This table contains work function and density of states near the Fermi level of 11 films with (001) faces. The values come from WC calculations run in Quantum ESPRESSO. All structures were first relaxed with PBEsol and then used as input.

\begin{tabular}{lrrrr}
\hline
crystal & crystal structure & film & work function (eV) & DOS within 0.2 eV of the Fermi level (states/eV per atom) \\
\hline
TiN(001) & rock salt & 10.5 Å & 2.923 & 0.4 \\
ZrTiN2(001) & Pmmn & 12.4 Å & 2.967 & 0.5 \\
Zr2Hf4Ta9(001) & – & 9 Å, Zr at the surface & 3.335 & 1.2 \\
GaIn2(001) & I4/mmm & 18.9 Å & 4.045 & 0.4 \\
ZrTiCo(001) & – & 10 Å, Zr at the surface & 4.048 & 1.1 \\
HfC(001) & – & 12 Å, Hf at the surface & 4.216 & 0.1 \\
Ti2Co(001) & – & 10 Å, Ti at the surface & 4.243 & 1.4 \\
Al3Au4Sn(001) & – & 12 Å, Sn at the surface & 4.324 & 0.4 \\
RuO2(001) & rutile & 7.7 Å & 4.327 & 0.5 \\
IrSi(001) & Pnma & 12.5 Å & 4.832 & 0.5 \\
MnP(001) & Pnma & 11.6 Å & 4.951 & 0.6 \\
\hline
\end{tabular}

No clear relation between work function and density of states near the Fermi level is seen in this table. Of all entries, Ti2Co(001) shows the highest density of states near the Fermi level (1.4 states/eV per atom) and HfC(001) the lowest (0.1 states/eV per atom).